The table lists density, lattice parameter a and Fermi velocity for 8 crystals with the Heusler structure. All values were calculated with rev-vdW-DF2 in VASP.

```
crystal,density (g/cm³),a (Å),mean Fermi velocity (×10⁵ m/s)
CoRu2Sn,10.87,6.1446,1.92
FeRu2Sn,10.57,6.1860,3.57
LiPd2Sn,8.97,6.3041,8.68
TiNi2Sn,8.38,6.0831,3.08
TiInNi2,8.27,6.0826,2.85
TiGaNi2,7.79,5.8512,2.85
TiZnNi2,7.71,5.8357,3.43
TiAlNi2,6.34,5.8628,3.05
```

Sorting by density roughly sorts by lattice parameter a too. The crystals with a higher density mostly show a larger lattice parameter a. Compare CoRu2Sn with LiPd2Sn. The density of CoRu2Sn is higher, at 10.87 g/cm³ against 8.97 g/cm³. The lattice parameter a of CoRu2Sn is smaller, at 6.1446 Å against 6.3041 Å. This breaks the trend. Split the table by whether the crystals contain tin. The 4 that do average 6.1795 Å in lattice parameter a. The rest average 5.9081 Å.